### Computed electronic permittivity and band gap of selected crystals that contain boron

Calculations with PBE in Quantum ESPRESSO provide the electronic permittivity and band gap of the 10 crystals that contain boron compiled below. The calculations used structures previously relaxed with PBEsol. Mean atomic masses were determined from the formulas and are not computed results.

```
crystal             electronic relative permittivity  mean atomic mass (u)  band gap (eV)
AlBO3 (R-3c)                                     3.2                  17.2           5.92
AlBN2 (P3m1)                                     4.8                  16.5           4.22
AlBN2 (Pmn2_1)                                   4.8                  16.5           4.15
AlBN2 (Pmc2_1)                                   4.7                  16.5           4.08
Al2GaBN4 (Pm)                                    5.0                  23.8           3.72
Al3BN4 (P-43m)                                   4.8                  18.5           3.37
AlBN2 (P-4m2)                                    4.8                  16.5           3.08
ScBN2 (P3m1)                                     7.6                  20.9           2.00
BSb (wurtzite)                                  10.9                  66.3           0.84
AlBPN (I2_12_12_1)                              10.9                  20.7           0.64
```

The data show a tendency for the electronic permittivity to be lower in crystals whose band gap is larger. Comparing AlBN2 (P3m1) with AlBN2 (Pmc2_1) gives a counterexample. The band gap of AlBN2 (P3m1) (4.22 eV) exceeds that of AlBN2 (Pmc2_1) (4.08 eV), while the electronic permittivity of AlBN2 (P3m1) (4.8) is higher than that of AlBN2 (Pmc2_1) (4.7).